Band gap, density and volume per atom calculated for crystals of space group Pmn2_1

Using the unnamed code, we computed the band gap, density and volume per atom of 13 crystals of space group Pmn2_1 at the PBE level. The results are listed in the table. The column for the mean atomic mass contains values derived from the chemical formulae, not from the calculations. Band gaps calculated with PBE are usually smaller than measured ones.

```
crystal    band gap (eV)  density (g/cm³)  volume per atom (Å³)  mean atomic mass (u)
ScAl3N4              3.7             3.28                  11.5                  22.7
Be3CdS4              3.2             3.29                  16.9                  33.5
Be4TeSe3             2.9             4.46                  18.6                  50.1
Mg3CdSe4             2.0             3.76                  27.7                  62.7
Be3CdTe4             1.8             5.28                  25.6                  81.2
Zn3BeSe4             1.8             4.95                  21.8                  65.1
MgZn3Se3S            1.7             4.33                  23.5                  61.2
Zn3BeTe4             1.6             5.38                  27.6                  89.4
Be3Se4               1.3             3.72                  21.8                  49.0
Al3BP4               1.3             2.45                  18.3                  27.0
GeSn2O3              1.0             5.45                  18.2                  59.7
Si3C                 0.0             2.75                  14.5                  24.1
Al4BSbP2             0.0             3.01                  20.9                  37.8
```

- The density ranges from 2.45 g/cm³ for Al3BP4 to 5.45 g/cm³ for GeSn2O3.
- The density and the mean atomic mass are positively correlated: where the density is higher, the mean atomic mass is usually higher too.
- For GeSn2O3 and Zn3BeSe4 the trend is reversed: GeSn2O3 has the higher density of the two (5.45 g/cm³ against 4.95 g/cm³), while its mean atomic mass is lower (59.7 u against 65.1 u).
- Zn3BeSe4 has the heavier atoms, yet it is less dense than GeSn2O3. The reason is the volume per atom, 21.8 Å³ for Zn3BeSe4 and 18.2 Å³ for GeSn2O3, which rises by more than the mass does, and density is simply the mean atomic mass divided by this volume.
- A mean density of 2.91 g/cm³ is found for the 3 crystals that contain aluminium, and one of 4.34 g/cm³ for all others.
- Although the density is almost identical for Zn3BeTe4 (5.38 g/cm³) and GeSn2O3 (5.45 g/cm³), the mean atomic mass differs markedly, at 89.4 u and 59.7 u, respectively.